I calculated the shear modulus, elastic constant C13, longitudinal speed of sound and elastic constant C12 of 13 crystals that contain gold with PBEsol in VASP, and the table below lists the results.

| crystal | shear modulus (GPa) | C13 (GPa) | longitudinal speed of sound (km/s) | C12 (GPa) |
|---|---|---|---|---|
| InCuAu2 (I4/mmm) | 19.5 | 137 | 3.39 | 120.2 |
| AuPdSn (I4/mmm) | 28.6 | 107 | 3.64 | 106.8 |
| YAu2 (I4/mmm) | 42.8 | 86 | 3.61 | 99.8 |
| InAu2 (I4/mmm) | 19.0 | 108 | 3.05 | 99.2 |
| AgAuSn (I4/mmm) | 25.0 | 85 | 3.34 | 94.5 |
| AuSn (P4/mmm) | 6.0 | 91 | 2.85 | 89.3 |
| InAuO2 (R-3m) | 34.1 | 115 | 4.32 | 81.7 |
| CaAuSb (P6_3/mmc) | 28.6 | 24 | 3.48 | 79.6 |
| Al2Au (CdI2 type) | 45.1 | 86 | 4.41 | 71.1 |
| Au2HgSiTe4 (I-42m) | 15.7 | 50 | 3.13 | 47.6 |
| InAuS2 (R-3m) | 14.9 | 57 | 3.60 | 36.2 |
| GaAuSiSe4 (I-4) | 19.5 | 35 | 3.31 | 22.3 |
| CsAuO (I4/mmm) | 9.9 | 14 | 2.32 | 19.3 |

I see a tendency for the longitudinal speed of sound to be higher where the shear modulus is higher. I note GaAuSiSe4 as an exception. Against InAuS2, it has the higher shear modulus (19.5 GPa against 14.9 GPa), while its longitudinal speed of sound is lower (3.31 km/s against 3.60 km/s). I get the lowest longitudinal speed of sound for CsAuO (2.32 km/s) and the highest longitudinal speed of sound for Al2Au (4.41 km/s).